This entry lists 12 films that contain sodium together with their minimum direct gap and ionisation energy, which I obtained from HSE06@PBE calculations in GPAW 26.7.0. The geometries come from an earlier relaxation with PBE.

| crystal | crystal structure | film | minimum direct gap (eV) | ionisation energy (eV) |
|---|---|---|---|---|
| Na3Ag2F5(010) | Immm | 9.7 Å | 3.4 | 6.60 |
| NaLaSeO(11-20) | R3m | 6.0 Å | 2.6 | 4.87 |
| NaS(10-10) | P-62m | 17.7 Å | 2.3 | 4.44 |
| RbNaICl(110) | P4mm | 12.9 Å | 4.9 | 6.41 |
| NaS2(110) | I-42d | 3.4 Å | 3.4 | 5.95 |
| Na2BrF(110) | P4/mmm | 11.2 Å | 6.1 | 7.91 |
| Na4H3F(110) | P4/mmm | 4.8 Å | 4.2 | 5.02 |
| NaLuO2(001) | I4_1/amd | 10.1 Å | 4.5 | 5.77 |
| NaSb(001) | P2_1/c | 11.2 Å | 1.4 | 3.83 |
| NaAlAsI(110) | Fmmm | 8.8 Å | 1.3 | 4.73 |
| NaBr(001) | rock salt | 9.1 Å | 5.3 | 7.26 |
| KNaSe(100) | Pnma | 8.1 Å | 2.5 | 4.12 |

Crystals with a higher ionisation energy mostly have a larger minimum direct gap as well, though not without exceptions. An exception I find is Na3Ag2F5(010), whose ionisation energy (6.60 eV) is higher than that of NaLuO2(001) (5.77 eV) while its minimum direct gap (3.4 eV) is smaller than that of NaLuO2(001) (4.5 eV). Another case that does not fit is NaAlAsI(110) compared with KNaSe(100). The ionisation energy of NaAlAsI(110) is higher (4.73 eV for NaAlAsI(110), 4.12 eV for KNaSe(100)), while its minimum direct gap is smaller (1.3 eV for NaAlAsI(110), 2.5 eV for KNaSe(100)). For the 3 entries that contain fluorine, the mean ionisation energy comes to 6.51 eV, compared with 5.26 eV for all others. The highest ionisation energy here belongs to Na2BrF(110), at 7.91 eV. At the other end is NaSb(001), with 3.83 eV.